Work function and density of states near the Fermi level for a set of sheets that contain tellurium

For 7 sheets that contain tellurium we calculated the work function and density of states near the Fermi level with PBE, using SIESTA 5.4.2, and collected the results in the table below. The crystal structures were relaxed beforehand with a different method, PBE+D3(BJ).

| crystal | form | work function (eV) | DOS within 0.2 eV of the Fermi level (states/eV per atom) |
|---|---|---|---|
| In2Te3 | single layer | 5.3 | 0.39 |
| ZrHfNbTe6 | single layer | 4.6 | 0.51 |
| ZrTe2 | 2 layers | 4.8 | 0.31 |
| NbWTe4 | 2 layers | 4.9 | 0.53 |
| CrMoGe2Te6 | 2 layers | 4.8 | 0.27 |
| WMoTe4 | 2 layers | 4.3 | 0.24 |
| LaYTe6 | 2 layers | 5.0 | 0.24 |

The largest work function here is that of In2Te3, 5.3 eV, and the smallest is that of WMoTe4, 4.3 eV. The work function and the density of states near the Fermi level do not follow each other in any clear way here.